Crystals that contain germanium: calculated volume per atom and density

The table below lists the volume per atom and density of 7 crystals that contain germanium, as calculated with PBE in VASP. The mean atomic mass is taken from the chemical formula and does not depend on the calculations.

| crystal | structure | mean atomic mass (u) | volume per atom (Å³) | density (g/cm³) |
|---|---|---|---|---|
| NbSi2Ge4Pb | Pm | 80.85 | 22.202 | 6.05 |
| NdMn6Ge6 | P6/mmm | 69.97 | 14.721 | 7.89 |
| Ge2Pb5C3 | P3m1 | 121.73 | 24.009 | 8.42 |
| ZrNbSi2Ge2 | C2 | 64.26 | 16.549 | 6.45 |
| ZrWGe2 | Immm | 105.08 | 17.612 | 9.91 |
| Fe7Ge4 | P-6m2 | 61.95 | 12.937 | 7.95 |
| Zr3GeSn2 | Cm | 97.29 | 22.137 | 7.30 |

Across the table, crystals with a higher mean atomic mass mostly have a larger volume per atom as well, although the link is not strict. The tendency does not hold for ZrWGe2 and NbSi2Ge4Pb. Here the crystal with the higher mean atomic mass is ZrWGe2 (105.08 u against 80.85 u), but the volume per atom of ZrWGe2 (17.612 Å³) is smaller than that of NbSi2Ge4Pb (22.202 Å³). Looking at the volume per atom column, Ge2Pb5C3 stands at the top with 24.009 Å³, whereas Fe7Ge4, at 12.937 Å³, has the smallest volume per atom of the table.